**Elastic constant C33 and Young's modulus across crystals of space group R3m that contain tellurium**

The numbers below are calculated, not measured: elastic constant C33 and Young's modulus for 9 crystals of space group R3m that contain tellurium, obtained with PET-OMat-S in UPET 0.3.1.

\begin{tabular}{lrr}
\hline
crystal & C33 (GPa) & Young's modulus (GPa) \\
\hline
Be3Cd2TeS4 & 150.20 & 66.28 \\
Zn5Te4S & 89.57 & 55.34 \\
ZnTe & 83.25 & 52.17 \\
Mg2Cd2TeSe3 & 70.19 & 38.98 \\
KLaTeS & 43.34 & 44.02 \\
Cd8Te3Se4S & 66.13 & 36.81 \\
LiAlTe2 & 37.96 & 28.33 \\
Be5Hg2TeS6 & 164.80 & 84.16 \\
Hg2TeSe & 64.25 & 37.42 \\
\hline
\end{tabular}

If you sort by Young's modulus, Be5Hg2TeS6 comes out on top with 84.16 GPa and LiAlTe2 at the bottom with 28.33 GPa. On the whole, Young's modulus and elastic constant C33 rise together here. Where the Young's modulus is higher, the elastic constant C33 is usually higher as well. For KLaTeS and Cd8Te3Se4S, the Young's modulus is 44.02 GPa and 36.81 GPa, and the elastic constant C33 is 43.34 GPa and 66.13 GPa. Here the crystal with the higher Young's modulus has the lower elastic constant C33, against the tendency. Among the 5 crystals that contain sulfur, the mean Young's modulus is 57.32 GPa. The remaining crystals give 39.23 GPa.